### Computed band gap and effective electron mass for crystals that contain nitrogen

Calculations with LDA (VWN) in FLEUR gave the band gap and effective electron mass of 8 crystals that contain nitrogen, which are listed in the table. The geometries came from an earlier relaxation with PBEsol. The mean atomic mass in the table was not a calculated result but followed from the formula. As is usual for LDA (VWN), the calculated band gaps were likely smaller than measured ones.

| crystal | mean atomic mass (u) | band gap (eV) | electron mass (mₑ) |
|---|---|---|---|
| Al4InN5 (R-3m) | 29.3 | 2.75 | 0.470 |
| ScAl2InN4 (R3m) | 33.7 | 1.47 | 0.560 |
| Ca2ZnN2 (I4/mmm) | 34.7 | 0.66 | 1.251 |
| ScGaN2 (P3m1) | 35.7 | 2.17 | 0.219 |
| ScInN2 (P3m1) | 46.9 | 1.47 | 0.206 |
| ScInN2 (Pm) | 46.9 | 1.39 | 0.372 |
| YScInN3 (Imm2) | 48.5 | 1.09 | 0.381 |
| GaInN2 (P3m1) | 53.1 | 0.37 | 0.060 |

The mean atomic mass mostly fell as the effective electron mass rose across the table. Ca2ZnN2 and Al4InN5 went against this tendency. Ca2ZnN2 had the larger effective electron mass (1.251 mₑ against 0.470 mₑ), yet its mean atomic mass (34.7 u) was higher than that of Al4InN5 (29.3 u). YScInN3 and ScGaN2 formed a further exception. YScInN3 had the larger effective electron mass (0.381 mₑ against 0.219 mₑ), yet its mean atomic mass was higher (48.5 u against 35.7 u). The effective electron mass was largest for Ca2ZnN2, with 1.251 mₑ, and smallest for GaInN2, with 0.060 mₑ.